## Crystals of space group P-3m1: mean nearest-neighbour distance, elastic constant C11 and longitudinal speed of sound

The table lists the mean nearest-neighbour distance, elastic constant C11 and longitudinal speed of sound of 9 crystals of space group P-3m1, calculated with MACE-MPA-0 in MACE 0.3.16.

| crystal | mean nearest-neighbour distance (Å) | C11 (GPa) | longitudinal speed of sound (km/s) |
|---|---|---|---|
| TiNb2N3 | 2.1686 | 470.27 | 7.846 |
| LaScAl2O6 | 1.9452 | 192.17 | 7.183 |
| TiAl2Ru3 | 2.5970 | 349.68 | 6.718 |
| TiTaC | 2.1550 | 377.51 | 5.375 |
| Cd6SeS5 | 2.7659 | 106.70 | 4.264 |
| Zn2PbS3 | 2.6309 | 90.79 | 4.089 |
| TiMnSb2 | 2.7393 | 92.03 | 3.965 |
| SrSi2Ge2 | 2.6052 | 60.01 | 3.930 |
| GaAu2BiO4 | 2.1039 | 99.06 | 3.514 |

Crystals with a higher elastic constant C11 mostly have a higher longitudinal speed of sound as well. TiTaC and LaScAl2O6 go the other way. TiTaC has the higher elastic constant C11, 377.51 GPa against 192.17 GPa, and still its longitudinal speed of sound is lower, 5.375 km/s against 7.183 km/s.